### The density and volume per atom of crystals of space group F-43m that contain tin, as calculated

For 6 crystals of space group F-43m that contain tin, I calculated the density and volume per atom with AM05 in Quantum ESPRESSO, and the results are in the table below. The mean atomic mass in the table is not a calculated result. It follows directly from the formula.

| crystal | density (g/cm³) | mean atomic mass (u) | volume per atom (Å³) |
|---|---|---|---|
| TiSnO4 | 2.394 | 38 | 26.650 |
| Na2HgSn | 6.383 | 91 | 23.756 |
| Li2HgSn | 7.254 | 83 | 19.067 |
| Ag2HgSn | 11.108 | 134 | 19.996 |
| NiCuAgSn | 9.792 | 87 | 14.789 |
| NiCuAuSn | 12.129 | 109 | 14.989 |

Crystals with a larger volume per atom mostly have a lower density, though not in every case. Ag2HgSn and Li2HgSn go the other way. The volume per atom is 19.996 Å³ for Ag2HgSn and 19.067 Å³ for Li2HgSn, so larger for Ag2HgSn, but the density of Ag2HgSn is higher, 11.108 g/cm³ against 7.254 g/cm³. Because density is mean atomic mass over volume per atom, the heavier atoms of Ag2HgSn (134 u on average, against 83 u for Li2HgSn) outweigh its larger volume per atom. That is why Ag2HgSn is the denser one.